Table of band gaps for crystals that contain nitrogen

The table lists 13 crystals that contain nitrogen together with their band gaps, as calculated with PBE0@PBE in GPAW 26.7.0. The crystal structures were relaxed beforehand with PBE. The mean atomic mass is given by the formula of each crystal and is not an output of the calculations.

| crystal | mean atomic mass (u) | band gap (eV) |
|---|---|---|
| GaInN2 (Cm) | 53.14 | 1.89 |
| Y2GaInN4 (P-42m) | 52.30 | 2.22 |
| Al2GaInN4 (P3m1) | 36.82 | 2.97 |
| Hf2GeN4 (Pm) | 69.38 | 3.27 |
| AlGa4InN6 (Cm) | 42.06 | 3.34 |
| Al3InN4 (Cm) | 31.47 | 3.97 |
| Ge2N2O (Cmc2_1) | 37.85 | 4.74 |
| Al2GaBN4 (I-42m) | 23.82 | 4.97 |
| AlBN2 (P-4m2) | 16.45 | 5.07 |
| HfSiN2O (Cm) | 50.12 | 5.24 |
| SiGe3N4O2 (P1) | 33.40 | 5.29 |
| AlB3N4 (P-43m) | 14.43 | 5.63 |
| Si3GeN4O2 (P1) | 24.49 | 6.38 |

The band gap ranges from 1.89 eV for GaInN2 up to 6.38 eV for Si3GeN4O2. On the whole, the mean atomic mass goes down as the band gap goes up, although some crystals may not fit the trend. A case that breaks the pattern is HfSiN2O next to Al3InN4. Its band gap is larger, 5.24 eV compared with 3.97 eV, and still its mean atomic mass is higher, 50.12 u compared with 31.47 u. Splitting the table, we find a mean band gap of 2.88 eV for the 5 crystals that contain indium and 5.07 eV for the others.